Calculated mean nearest-neighbour distance and surface energy of films that contain nitrogen

For each of 12 films that contain nitrogen, the table shows the mean nearest-neighbour distance and surface energy. These figures were computed with PET-MAD-S 1.6, using UPET.

```
crystal         crystal structure    film  mean nearest-neighbour distance (Å)  surface energy (J/m²)
TiNbN2(001)              I4_1/amd   6.4 Å                               2.0891                  1.065
Sc3Al2N5(010)                Immm   8.8 Å                               2.1043                  1.283
TaNbCN(100)                  Imm2   7.5 Å                               2.1420                  3.230
Zr2HfN3(10-10)              P-3m1   5.5 Å                               2.0979                  2.583
AlGa2P2N(100)                Imm2   7.3 Å                               2.1066                  0.908
SrHfN2(11-20)                R-3m   8.2 Å                               2.2413                  1.703
Si2GeN4(100)               P2_1/m  13.5 Å                               1.7262                  2.412
ZrN(001)                rock salt   4.6 Å                               2.2532                  1.630
TiN(001)                rock salt  17.0 Å                               2.0839                  1.313
ZrTiNbN3(010)                Imm2   6.6 Å                               2.1279                  1.188
Sc3AlInN5(110)               I4mm   6.7 Å                               2.1158                  1.164
AlGaPN(11-20)                 R3m   5.1 Å                               1.9152                  0.796
```

The surface energy ranges from 0.796 J/m² for AlGaPN(11-20) to 3.230 J/m² for TaNbCN(100). Sorted by mean nearest-neighbour distance, the crystals show no orderly pattern in their surface energies.

Splitting the table helps here. The 4 crystals that contain aluminium have a mean surface energy of 1.038 J/m², the others one of 1.891 J/m². With 2.1420 Å and 2.1279 Å, TaNbCN(100) and ZrTiNbN3(010) have almost equal mean nearest-neighbour distances. Their surface energies, 3.230 J/m² and 1.188 J/m², are clearly apart.